### Calculated densities of crystals that contain nitrogen

For 13 crystals that contain nitrogen, the densities were calculated with PBEsol, using Quantum ESPRESSO, and the results are collected in the following table. The mean atomic mass is not a result of the calculations but follows directly from the chemical formula.

| crystal | mean atomic mass (u) | density (g/cm³) |
|---|---|---|
| ZrHf5N6 (C2/m) | 89.0 | 12.9 |
| SiGe3Sn2N8 (C2/m) | 42.5 | 6.6 |
| Sc2ZnGeN4 (P-6m2) | 35.5 | 4.9 |
| La3GaN4 (Pm-3m) | 67.8 | 6.8 |
| Hf5TiN6 (P4/mmm) | 85.4 | 12.8 |
| W2N (I4_1/amd) | 127.2 | 17.7 |
| Ga3PN2 (I-4m2) | 44.7 | 5.3 |
| Zr2HfN3 (Cmcm) | 67.2 | 9.6 |
| TiNbN2 (P321) | 42.2 | 6.5 |
| AlGa3P2N2 (P3m1) | 40.8 | 4.4 |
| Ti4AlN3 (P6_3/mmc) | 32.6 | 4.9 |
| Hf2TaNbN4 (Pmm2) | 85.9 | 13.1 |
| ZrTiTaN3 (P3m1) | 60.3 | 9.5 |

A tendency can be seen in the table: where the density is higher, the mean atomic mass is usually higher too. An exception to this is found in Ti4AlN3 and AlGa3P2N2. The density of Ti4AlN3 is higher (4.9 g/cm³ against 4.4 g/cm³), yet its mean atomic mass is lower, at 32.6 u compared with 40.8 u. That AlGa3P2N2 is less dense than Ti4AlN3 follows from the volumes per atom, 15.457 Å³ and 11.055 Å³. The larger volume of AlGa3P2N2 outweighs the effect of its heavier atoms. The density ranges from 4.4 g/cm³ for AlGa3P2N2 to 17.7 g/cm³ for W2N. For the 4 crystals that contain hafnium, the density averages 12.1 g/cm³. The remaining crystals average 7.4 g/cm³.